Crystals of space group I-4m2 that contain nitrogen: formation energy, lattice parameter a and density

The table lists the formation energy, lattice parameter a and density of 7 crystals of space group I-4m2 that contain nitrogen, calculated with WC in SIESTA 5.4.2. Unlike the other columns, the mean atomic mass is not calculated but taken from the formula.

```
crystal    mean atomic mass (u)  formation energy (eV/atom)   a (Å)  density (g/cm³)
ZrHf2TaN4                 85.65                      -1.956  4.4898            12.57
In3SbN2                   82.37                       0.099  3.7982             6.44
ZrHf2NbN4                 74.64                      -1.987  4.4981            10.90
ZrHf2TiN4                 69.01                      -2.158  4.4710            10.28
CaMgNCl                   28.46                      -1.405  5.0976             2.79
CaMgNF                    24.35                      -2.090  4.6269             3.02
CaMgHN                    19.85                      -0.851  4.6322             2.49
```

CaMgNCl has the largest lattice parameter a (5.0976 Å) and In3SbN2 the smallest (3.7982 Å). A larger lattice parameter a usually goes together with a lower mean atomic mass in this table. ZrHf2TaN4 has a larger lattice parameter a than In3SbN2 (4.4898 Å against 3.7982 Å), but its mean atomic mass is higher (85.65 u against 82.37 u).